This section reports calculated values of the electronic permittivity, band gap, minimum optical phonon frequency and maximum zone-centre phonon frequency without LO shift for 7 crystals that contain fluorine. All calculations were carried out in VASP at the PBE+D3(BJ) level.

| crystal | structure | electronic relative permittivity | band gap (eV) | min. optical phonon at Γ (cm⁻¹) | max. phonon at Γ, no LO shift (cm⁻¹) |
|---|---|---|---|---|---|
| AgAsNF | R3m | 9.78 | 0.816 | 12 | 545 |
| SbOF | Pnma | 4.18 | 3.211 | 39 | 593 |
| PbF4 | I4/mmm | 3.02 | 1.889 | 109 | 569 |
| GeF4 | I4/mmm | 2.31 | 3.696 | 120 | 752 |
| SnF4 | I4/mmm | 2.45 | 3.099 | 133 | 645 |
| AlOF | Pmmn | 2.47 | 5.585 | 218 | 826 |
| MgF2 | CdI2 type | 1.90 | 6.796 | 318 | 403 |

The electronic permittivity ranges from 1.90 for MgF2 to 9.78 for AgAsNF. The data suggest an inverse link between minimum optical phonon frequency and electronic permittivity, in the sense that a lower electronic permittivity is mostly found together with a higher minimum optical phonon frequency. A counterexample is provided by AlOF and GeF4. The former has the higher minimum optical phonon frequency, 218 cm⁻¹ as opposed to 120 cm⁻¹, but the higher electronic permittivity, 2.47 as opposed to 2.31. Descending one group of the periodic table in the series GeF4 2.31, SnF4 2.45, PbF4 3.02, the electronic permittivity increases at every step. It is usual for PBE+D3(BJ) to give band gaps below those found by measurement.